**Single layers that contain oxygen: energy above the bulk and mean nearest-neighbour distance**

Below are 14 single layers that contain oxygen. For each, energy above the bulk and mean nearest-neighbour distance were calculated with SevenNet-0+D3(BJ), using SevenNet.

| crystal | energy above the bulk (J/m²) | mean nearest-neighbour distance (Å) |
|---|---|---|
| LaYI2O2 | 0.36 | 2.651 |
| SbAsO4 | 0.47 | 1.770 |
| LaBiI2O2 | 0.32 | 2.726 |
| V2O5 | 0.42 | 1.719 |
| PtO2 | 0.41 | 2.054 |
| Ge2CO2 | 0.48 | 1.848 |
| In2Cd2O5 | 0.39 | 2.250 |
| BiClO | 0.42 | 2.573 |
| AlGaO3 | 0.80 | 1.835 |
| CdI2O6 | 0.83 | 1.901 |
| ZrMo2O8 | 0.46 | 1.809 |
| MgSn3O4 | 0.38 | 2.100 |
| Sb2Te2O | 0.43 | 2.537 |
| HgSO4 | 0.58 | 1.613 |

The energy above the bulk is highest for CdI2O6 (0.83 J/m²) and lowest for LaBiI2O2 (0.32 J/m²). Where the energy above the bulk is higher, the mean nearest-neighbour distance is mostly smaller. CdI2O6 and V2O5 break the trend. The energy above the bulk is higher for CdI2O6 (0.83 J/m²) than for V2O5 (0.42 J/m²). The mean nearest-neighbour distance is larger for CdI2O6 (1.901 Å) than for V2O5 (1.719 Å).